For 15 crystals that contain gallium, the band gap, mean nearest-neighbour distance and density were calculated with LDA using SIESTA. The results are given in the table. Values of the mean atomic mass were obtained from the formula, not from the calculations.

```
crystal,band gap (eV),mean nearest-neighbour distance (Å),density (g/cm³),mean atomic mass (u)
GaCd4CuO6 (P2/m),0.000,2.171,8.17,57
GaCuTeSe (I4mm),0.000,2.501,7.22,85
GaTlTeSe (P-6m2),0.000,2.631,6.76,120
GaInTe2 (I222),0.000,2.853,6.57,110
Ga4Tl4Se5S3 (P3m1),0.000,2.542,6.49,99
Ga4BiSbAsP (Cm),0.000,2.463,5.86,89
Ga3BiP2 (I-4m2),0.000,2.435,5.72,80
Ga2In4Sb3As3 (Pmn2_1),0.000,2.598,5.67,99
GaIn2As3 (P3m1),0.000,2.530,5.59,87
Al2Ga2InSb5 (Cm),0.488,2.658,5.16,92
AlGa5As6 (P3m1),0.617,2.443,5.08,69
Ga3AsP2 (I-4m2),1.351,2.371,4.61,58
GaAl3As4 (R3m),1.238,2.449,4.13,56
Ga2BP3 (Imm2),0.691,2.099,4.03,41
Al3Ga2As3P2 (R3m),1.208,2.388,3.92,51
```

A larger band gap is mostly accompanied by a lower density in this table. An exception is Ga3AsP2: its band gap is larger than that of Ga2BP3 (1.351 eV against 0.691 eV), yet its density is higher (4.61 g/cm³ against 4.03 g/cm³). The mean density is 4.57 g/cm³ over the 4 entries that contain aluminium and 6.06 g/cm³ over all other entries. The highest density in the table is found for GaCd4CuO6, with 8.17 g/cm³. The lowest density is that of Al3Ga2As3P2, with 3.92 g/cm³.